The following table contains 6 zinc-doped crystals. For each, the change in volume per atom, gap between filled and empty levels and substitution energy were computed with r2SCAN in the unnamed plane-wave code.

| crystal | crystal structure | defect | change in volume (%) | gap between filled and empty levels (eV) | substitution energy (eV) |
|---|---|---|---|---|---|
| Al4Bi2O9 | Pbam | Zn-doped, cell of 30 atoms | 2.11 | 0.000 | 6.36 |
| ScInCu2O4 | P-3m1 | Zn-doped, −1% biaxial strain in the (0001) plane, cell of 32 atoms | -0.59 | 0.000 | 1.10 |
| Al2GaP3 | P3m1 | Zn-doped, cell of 24 atoms | -0.16 | 0.000 | 1.20 |
| CdGeAs2 | I-42d | Zn-doped, cell of 40 atoms | -1.09 | 0.139 | -0.18 |
| Cd2Sn2AsP3 | C2 | Zn-doped, cell of 32 atoms | -1.45 | 0.602 | -0.20 |
| PbTe | rock salt | Zn-doped, cell of 32 atoms | 0.60 | 1.041 | 0.59 |

Across the table, the gap between filled and empty levels tends to decrease as the substitution energy increases, though not in every case. One departure from the trend concerns Zn-doped PbTe and Zn-doped CdGeAs2. With a substitution energy of 0.59 eV, Zn-doped PbTe lies above Zn-doped CdGeAs2 at -0.18 eV, but its gap between filled and empty levels, 1.041 eV, is larger than that of Zn-doped CdGeAs2, 0.139 eV.

Defect energies are stated for neutral defects, with atoms exchanged with the pure elements.